**Calculated values of mean nearest-neighbour distance and minimum direct gap for crystals that contain silicon**

We calculated the mean nearest-neighbour distance and minimum direct gap of 13 crystals that contain silicon with r2SCAN as implemented in VASP 6.6.1, and the values are collected in the table.

\begin{tabular}{lrrr}
\hline
crystal & structure & mean nearest-neighbour distance (Å) & minimum direct gap (eV) \\
\hline
Ag2HgSiTe3Se & Cm & 2.529 & 0.45 \\
Si5GeN8 & Pm & 1.736 & 4.83 \\
Mg4HfSiO8 & C2/m & 1.894 & 4.16 \\
MoSi2 & P6\_422 & 2.556 & 0.69 \\
NaAlSi2O6 & C2/c & 1.713 & 6.36 \\
TaIrSi & half-Heusler & 2.564 & 1.76 \\
Si3CO8 & Fmm2 & 1.502 & 6.04 \\
HfSiO4 & P2\_1/c & 1.823 & 3.67 \\
HfSi3PbO9 & P-6c2 & 1.726 & 4.24 \\
SiGeSnO6 & Cc & 1.717 & 3.48 \\
Mg3Si2GeN6 & P31m & 1.797 & 1.41 \\
CaMgSi2O6 & C2/c & 1.731 & 5.93 \\
ZrSiO4 & F-43m & 1.676 & 5.44 \\
\hline
\end{tabular}

The largest mean nearest-neighbour distance in the set belonged to TaIrSi, at 2.564 Å, while Si3CO8 had the smallest mean nearest-neighbour distance, at 1.502 Å. In most cases, a larger minimum direct gap was accompanied by a smaller mean nearest-neighbour distance. For Si5GeN8 and SiGeSnO6, the relation was reversed: Si5GeN8 had the larger minimum direct gap (4.83 eV, compared with 3.48 eV), yet its mean nearest-neighbour distance (1.736 Å) was larger than that of SiGeSnO6 (1.717 Å).